### Calculated mean nearest-neighbour distance, band gap and minimum optical phonon frequency of crystals that contain oxygen

We calculate the mean nearest-neighbour distance, band gap and minimum optical phonon frequency of 7 crystals that contain oxygen with PBE+D3(BJ), using Quantum ESPRESSO, and collect the results in the table below.

```
crystal	mean nearest-neighbour distance (Å)	band gap (eV)	min. optical phonon at Γ (cm⁻¹)
LiHO (P4/nmm)	1.29	4.4	289.13
NaBiO2 (P4mm)	2.25	1.0	164.79
AlClO (Pmmn)	2.02	5.7	120.83
MgSn3O4 (Amm2)	2.11	0.9	76.50
Bi2SeO2 (I4/mmm)	2.51	0.5	54.12
CsClO4 (F-43m)	1.78	5.5	36.28
CaO2 (I4/mmm)	1.82	2.9	-79.15
```

Crystals with a larger band gap mostly have a smaller mean nearest-neighbour distance. A comparison of AlClO and LiHO runs against this tendency. AlClO has the larger band gap of the two (5.7 eV against 4.4 eV), while its mean nearest-neighbour distance (2.02 Å) is larger than that of LiHO (1.29 Å). The band gap spans from 0.5 eV for Bi2SeO2 to 5.7 eV for AlClO. Band gaps from PBE+D3(BJ) usually come out smaller than measured ones. In this table, a negative frequency stands for an imaginary one. An imaginary frequency shows that the structure is not stable in this form.